This page collects 8 point defects in crystals that contain hafnium together with their maximum shift of a host atom, outward shift of the neighbours and density of states near the Fermi level, which we calculated with PBE using VASP 6.6.1.

```
crystal    crystal structure                                                                 defect  max. shift of a host atom (Å)  mean outward shift of neighbours (Å)  DOS within 0.4 eV of the Fermi level (states/eV per atom)
HfTiSi4                 Amm2                                           Hf vacancy, cell of 29 atoms                           0.23                                  −0.1                                                        0.3
HfCo2Si2              I4/mmm  Si vacancy, −1.5% biaxial strain in the (001) plane, cell of 24 atoms                           0.20                                  −0.1                                                        0.7
ZrHf4C5                 R-3m                              C vacancy (site 1 of 3), cell of 29 atoms                           0.11                                   0.1                                                        0.2
ZrHfW4                 F-43m                                            W vacancy, cell of 23 atoms                           0.09                                  −0.1                                                        0.7
ZrHf3N4               P4/mmm                                           Zr vacancy, cell of 31 atoms                           0.08                                   0.0                                                        0.3
ZrHf4NbN6               P3m1                      Nb-on-Hf antisite (site 3 of 4), cell of 36 atoms                           0.06                                   0.0                                                        0.3
HfTiN                   Cmmm                    N vacancy (next to 4 Hf and 2 Ti), cell of 23 atoms                           0.05                                   0.0                                                        0.6
HfTi6N7                 C2/m                      Hf-on-Ti antisite (site 2 of 3), cell of 28 atoms                           0.05                                   0.0                                                        0.4
```

Sorting the table by density of states near the Fermi level shows the outward shift of the neighbours mostly falling, so crystals with a higher density of states near the Fermi level usually have a smaller outward shift of the neighbours. The tendency does not hold for the N vacancy in HfTiN and the Hf vacancy in HfTiSi4. Although the density of states near the Fermi level of the N vacancy in HfTiN is higher (0.6 states/eV per atom against 0.3 states/eV per atom), its outward shift of the neighbours is larger than that of the Hf vacancy in HfTiSi4 (0.0 Å against −0.1 Å).